The table below lists the Fermi velocity, degree of spin polarisation near the Fermi level and maximum atomic spin moment of 8 crystals that contain chromium. All values were calculated with r2SCAN in VASP. For the relaxation of the crystal structures, which was done before these calculations, PBEsol had been used.

\begin{tabular}{lrrr}
\hline
crystal & mean Fermi velocity (×10⁵ m/s) & degree of spin polarisation (\%) & max. spin moment of an atom (μB) \\
\hline
CrAlCo2 (Heusler) & 2.1 & 94.8 & 1.614 \\
CrAlFe2 (Heusler) & 1.5 & 99.7 & 1.535 \\
TaCrN2 (P3m1) & 4.3 & 3.9 & 2.005 \\
TiCrCN (R3m) & 3.8 & 46.9 & 2.444 \\
Zn2CrFe (P4/mmm) & 4.4 & 41.7 & 3.200 \\
CrSb (NiAs type) & 5.4 & 52.5 & 3.157 \\
CrAu3 (Cu3Au type) & 6.4 & 14.8 & 3.999 \\
CrCdSe2 (R3m) & 3.2 & 100.0 & 3.735 \\
\hline
\end{tabular}

A higher Fermi velocity mostly goes with a larger maximum atomic spin moment in this table, but not in every case. The trend does not hold everywhere. Compared with CrCdSe2, TaCrN2 has a higher Fermi velocity (4.3 ×10⁵ m/s against 3.2 ×10⁵ m/s), but its maximum atomic spin moment is smaller (2.005 μB against 3.735 μB). For CrAu3, the Fermi velocity is highest in the table, at 6.4 ×10⁵ m/s. For CrAlFe2, it is lowest, at 1.5 ×10⁵ m/s.